### Tabulated Poisson's ratio and transverse speed of sound for crystals that contain titanium

For 10 crystals that contain titanium, the Poisson's ratio and transverse speed of sound were computed with SevenNet 0.13.0 using SevenNet-l3i5. The values are collected in the table below.

| crystal | Poisson's ratio | transverse speed of sound (km/s) |
|---|---|---|
| Hf3TiO8 (Immm) | 0.30 | 3.441 |
| SrTiGaIr (F-43m) | 0.38 | 1.852 |
| TiMo3CN3 (P3m1) | 0.34 | 3.696 |
| Ba2TiCrO6 (P4/mmm) | 0.27 | 3.681 |
| Ti7NiSi8 (Pm) | 0.30 | 3.988 |
| Ti2FeNiO6 (R3) | 0.39 | 2.910 |
| TiZn3 (Cu3Au type) | 0.34 | 2.330 |
| TiCd2SnO6 (R3) | 0.37 | 2.500 |
| HfTiO4 (I4_1md) | 0.30 | 3.721 |
| TiFeCu2Se4 (I-42m) | 0.40 | 1.470 |

Crystals with a higher transverse speed of sound tend to have a lower Poisson's ratio. The tendency is not without exceptions. Thus TiMo3CN3 has a higher transverse speed of sound than Hf3TiO8 (3.696 km/s against 3.441 km/s), yet its Poisson's ratio is higher: 0.34 compared with 0.30.

A further exception is provided by Ti7NiSi8 and Ba2TiCrO6. Although Ti7NiSi8 has the higher transverse speed of sound (3.988 km/s against 3.681 km/s), its Poisson's ratio is higher than that of Ba2TiCrO6 (0.30 against 0.27). The crystals TiMo3CN3 and Ba2TiCrO6 have nearly the same transverse speed of sound (3.696 km/s and 3.681 km/s), yet they differ clearly in Poisson's ratio, with 0.34 and 0.27. Within this set, Ti7NiSi8 shows the highest transverse speed of sound and TiFeCu2Se4 the lowest. It should be kept in mind that calculations like these cannot tell whether all of the crystals can be made. Several exist only on paper.